Crystals of space group P-43m that contain tellurium compared by lattice parameter a, density and formation energy

The lattice parameter a, density and formation energy of 7 crystals of space group P-43m that contain tellurium were calculated with revTPSS, using VASP 6.6.1, and are collected in the table. The mean atomic mass needs no calculation beyond the formula itself.

\begin{tabular}{lrrrr}
\hline
crystal & a (Å) & density (g/cm³) & formation energy (eV/atom) & mean atomic mass (u) \\
\hline
Mg4Te3Se & 6.3504 & 3.6 & -1.00 & 69.87 \\
Be4Te3Se & 5.5301 & 4.9 & -0.45 & 62.23 \\
Zn4Te3Se & 5.9823 & 5.6 & -0.41 & 90.41 \\
Cd4Te3Se & 6.4583 & 5.6 & -0.40 & 113.93 \\
MgHg3Te4 & 6.5536 & 6.7 & -0.29 & 142.06 \\
Hg3PbTe4 & 6.7677 & 7.1 & -0.07 & 164.92 \\
Hg4Te3Se & 6.4903 & 7.7 & -0.11 & 158.02 \\
\hline
\end{tabular}

At 6.7677 Å, the lattice parameter a of Hg3PbTe4 is the largest in the table. That of Be4Te3Se, 5.5301 Å, is the smallest. Crystals with a larger lattice parameter a mostly have a higher mean atomic mass as well. Compare Mg4Te3Se with Zn4Te3Se: the lattice parameter a is 6.3504 Å and 5.9823 Å respectively, so Mg4Te3Se has the larger lattice parameter a, yet its mean atomic mass is lower (69.87 u against 90.41 u).